Below are 9 crystals of space group P4/mmm that contain cadmium with their elastic constant C12, minimum optical phonon frequency and maximum zone-centre phonon frequency without LO shift, each calculated in VASP 6.6.1 using PBE.

| crystal | C12 (GPa) | min. optical phonon at Γ (cm⁻¹) | max. phonon at Γ, no LO shift (cm⁻¹) |
|---|---|---|---|
| CsCdIBr2 | 15 | 17.59 | 118.76 |
| Cd3SnTe4 | 38 | 19.69 | 115.98 |
| CdSnSeS | 53 | −35.69 | 146.02 |
| AlCd3 | 57 | 32.22 | 189.06 |
| SrCdF4 | 67 | 103.55 | 362.69 |
| CdPbF4 | 68 | 75.22 | 351.63 |
| CdCo2Si | 100 | 105.08 | 366.15 |
| GaCd2Ni3 | 108 | 82.92 | 210.06 |
| Mg2ZnCdO4 | 108 | 104.51 | 542.94 |

Across the table, maximum zone-centre phonon frequencies without LO shift and elastic constants C12 mostly rise together. Compare SrCdF4 with GaCd2Ni3: the maximum zone-centre phonon frequency without LO shift of SrCdF4 is higher at 362.69 cm⁻¹ (against 210.06 cm⁻¹), but its elastic constant C12 of 67 GPa is lower than the 108 GPa of GaCd2Ni3. Negative entries in the table mark imaginary frequencies. They show that this form of the structure is not stable.